Young's modulus, volume per atom, bulk modulus and band gap across a set of crystals of space group Cm

Calculated with r2SCAN+rVV10 in the unnamed plane-wave code, the Young's modulus, volume per atom, bulk modulus and band gap of 11 crystals of space group Cm are collected in the table below.

```
crystal        Young's modulus (GPa)  volume per atom (Å³)  bulk modulus (GPa)  band gap (eV)
ZnBe3TeSe2S                      114                  18.9                  75            2.1
ZnBe3Te2SeS                      107                  20.2                  69            1.9
W4Te3S5                           85                  21.0                  49            0.9
W2Te3S                            77                  24.0                  42            0.8
W4Te5S3                           77                  23.0                  44            0.9
Al3In3Bi3AsP2                     69                  28.9                  55            0.0
Al3In3Bi3As2P                     68                  29.4                  53            0.0
MgSn3O4                           54                  15.9                  42            1.4
Ge7SnTe4                          51                  28.7                  36            0.0
Ge3Sn5Te4                         39                  32.7                  33            0.0
GeSnPb6Se8                        32                  30.5                  24            0.3
```

The Young's modulus ranges from 32 GPa for GeSnPb6Se8 to 114 GPa for ZnBe3TeSe2S. In general, a higher bulk modulus goes with a higher Young's modulus in this table. An exception is Al3In3Bi3As2P against W2Te3S: Al3In3Bi3As2P has the higher bulk modulus of the two (53 GPa against 42 GPa), yet its Young's modulus of 68 GPa is lower than that of W2Te3S (77 GPa). Also at odds with the tendency are Al3In3Bi3AsP2 and W4Te3S5. With 55 GPa against 49 GPa, Al3In3Bi3AsP2 has the higher bulk modulus, while its Young's modulus is lower (69 GPa compared with 85 GPa for W4Te3S5). Averaged over the 4 crystals that contain tin, the Young's modulus comes to 44 GPa. For the others the mean is 85 GPa. These results do not show whether each crystal can be made. Some are known only on paper.